We calculated the band gaps of 15 crystals that contain oxygen with mBJ, using VASP 6.6.1. The results are listed below. All structures had been relaxed beforehand with r2SCAN. The mean atomic mass was obtained from the formula and is not an output of the runs.

| crystal | mean atomic mass (u) | band gap (eV) |
|---|---|---|
| HfPbO3 (P4mm) | 86.7 | 3.340 |
| Ba3PdO4 (I4/mmm) | 72.8 | 2.876 |
| HfO2 (Pca2_1) | 70.2 | 6.101 |
| PbZrO3 (Pbam) | 69.3 | 3.792 |
| Ba2TaInO6 (Fm-3m) | 66.6 | 5.434 |
| Hf2SnO6 (Immm) | 63.5 | 3.982 |
| Ba3Sn2O7 (I4/mmm) | 63.5 | 3.143 |
| ZnPtO3 (Cmcm) | 61.7 | 2.305 |
| GeTe2O6 (P2_1/c) | 47.1 | 4.996 |
| Sc2TaNbO8 (P1) | 41.0 | 3.809 |
| ZrTiGe2O6 (P4mm) | 38.0 | 2.230 |
| LaYAl2O6 (R32) | 37.8 | 5.022 |
| KLaTi2O6 (Fm-3m) | 37.0 | 2.769 |
| MnAl2O4 (spinel) | 24.7 | 4.016 |
| MgTiO3 (Pnma) | 24.0 | 3.464 |

In this table the mean atomic mass and the band gap show no clear relation. Calculations of this kind do not show whether all of these crystals can be made. Some of them exist only on paper.